## Results for crystals of space group R3c that contain oxygen: lattice parameter a and density

The table below lists the lattice parameter a and density of 12 crystals of space group R3c that contain oxygen, calculated with PBEsol in ABINIT 10.8.3. The column for mean atomic mass came from the formula alone, not from the calculations.

| crystal | a (Å) | mean atomic mass (u) | density (g/cm³) |
|---|---|---|---|
| ScAlO3 | 5.059 | 24 | 4.105 |
| AlGaO3 | 4.884 | 29 | 5.292 |
| LiNbO3 | 5.131 | 30 | 4.676 |
| TiZnO3 | 5.067 | 32 | 5.275 |
| ScGaO3 | 5.163 | 33 | 5.117 |
| AlInO3 | 5.147 | 38 | 6.187 |
| LiOsO3 | 5.049 | 49 | 8.353 |
| LuAlO3 | 5.206 | 50 | 8.313 |
| YInO3 | 5.633 | 50 | 6.191 |
| NaTaO3 | 5.484 | 50 | 7.096 |
| LuGaO3 | 5.328 | 59 | 8.717 |
| ScBiO3 | 5.709 | 60 | 7.453 |

Of the crystals in the table, ScBiO3 had the largest lattice parameter a (5.709 Å) and AlGaO3 the smallest lattice parameter a (4.884 Å). Crystals with a larger lattice parameter a mostly had a higher mean atomic mass as well, though not in every case. LiNbO3 and LiOsO3 went against the tendency. The lattice parameter a was larger for LiNbO3 (5.131 Å) than for LiOsO3 (5.049 Å), while the mean atomic mass of LiNbO3 (30 u) was lower than that of LiOsO3 (49 u). Averaged over the 4 crystals that contain aluminium, the lattice parameter a was 5.074 Å. For the remaining crystals the mean was 5.321 Å. ScAlO3 and LiOsO3 had nearly the same lattice parameter a (5.059 Å and 5.049 Å) but clearly different mean atomic masses (24 u and 49 u).